The density and mean nearest-neighbour distance of 10 crystals of space group R-3m appear in the table that follows. They come from calculations with PET-OMAD-S, carried out in UPET 0.3.1.

| crystal | density (g/cm³) | mean nearest-neighbour distance (Å) |
|---|---|---|
| AuPt | 20.455 | 2.79 |
| Bi4S3 | 8.085 | 2.87 |
| Pb5Se2S3 | 7.999 | 2.98 |
| Zr3Nb2N5 | 7.820 | 2.23 |
| NbMo2B6 | 7.350 | 1.96 |
| InAlSb2 | 6.338 | 2.89 |
| VGaO2 | 5.906 | 2.00 |
| BaPbS2 | 5.877 | 3.04 |
| YZnPO | 5.221 | 2.30 |
| K4PI | 2.039 | 3.23 |

The density does not follow the mean nearest-neighbour distance in any obvious way here. Of all the crystals listed, K4PI has the largest mean nearest-neighbour distance (3.23 Å) and NbMo2B6 the smallest (1.96 Å).